The table that follows gives calculated values of volume per atom, effective electron mass, formation energy and minimum direct gap for 12 crystals that contain iodine. All calculations were run in VASP with r2SCAN. It should be kept in mind that calculations like these cannot tell whether all of the crystals can be made. Several exist only on paper.

| crystal | structure | volume per atom (Å³) | electron mass (mₑ) | formation energy (eV/atom) | minimum direct gap (eV) |
|---|---|---|---|---|---|
| CsSbI4 | Cmmm | 54.799 | 0.592 | -0.926 | 1.7 |
| AgBiI4 | Imma | 40.273 | 0.398 | -0.591 | 1.5 |
| KBaI3 | Pnma | 49.814 | 0.351 | -2.039 | 4.6 |
| BiSeI | Pnma | 35.068 | 0.334 | -0.560 | 1.9 |
| Cs2IBr | P4/mmm | 44.697 | 0.314 | -2.002 | 4.5 |
| CsRbSnI5F | Imm2 | 43.597 | 0.311 | -1.463 | 1.0 |
| K2SnI4BrCl | I4mm | 39.200 | 0.292 | -1.262 | 0.8 |
| Ag2ICl | P3m1 | 30.961 | 0.269 | -0.483 | 1.4 |
| Na2AgI3 | P-3m1 | 31.809 | 0.268 | -1.187 | 3.1 |
| AgHgSI | Pmma | 29.872 | 0.266 | -0.342 | 1.6 |
| Bi4PIO4 | C2/m | 20.111 | 0.192 | -0.912 | 0.7 |
| CsSnIBrCl | P4/mmm | 41.045 | 0.096 | -1.403 | 0.4 |

No crystal in the table exceeds CsSbI4 in effective electron mass (0.592 mₑ), and none falls below CsSnIBrCl (0.096 mₑ). The table shows a general tendency for the volume per atom to rise with the effective electron mass, even if individual crystals depart from it. Counter to this trend, the effective electron mass of Ag2ICl (0.269 mₑ) is larger than that of CsSnIBrCl (0.096 mₑ), and yet the volume per atom of Ag2ICl (30.961 Å³) is smaller than that of CsSnIBrCl (41.045 Å³). Another departure concerns AgBiI4, whose effective electron mass of 0.398 mₑ is larger than the 0.314 mₑ of Cs2IBr. Even so, the volume per atom of AgBiI4 (40.273 Å³) is smaller than that of Cs2IBr (44.697 Å³). Taken together, the 3 crystals that contain chlorine reach a mean effective electron mass of 0.219 mₑ. For the remaining crystals the mean is 0.336 mₑ.